Each row gives the minimum direct gap and lattice parameter a of one of 9 crystals of space group F-43m, as calculated with LAK in VASP.

| crystal | minimum direct gap (eV) | a (Å) |
|---|---|---|
| BaSrFeH6 | 2.18 | 7.7368 |
| BaSrZrPbO6 | 2.75 | 8.5050 |
| GeSnO4 | 2.94 | 8.4186 |
| KLaHfTiO6 | 2.99 | 8.0529 |
| BaSrHfTiO6 | 3.01 | 8.1504 |
| NaLaHfTiO6 | 3.05 | 8.0037 |
| LiLaHfTiO6 | 3.06 | 7.9884 |
| TaPbSbO6 | 3.61 | 7.9342 |
| TiGeO4 | 4.85 | 8.2409 |

Sorting by lattice parameter a gives no recognisable order in minimum direct gap.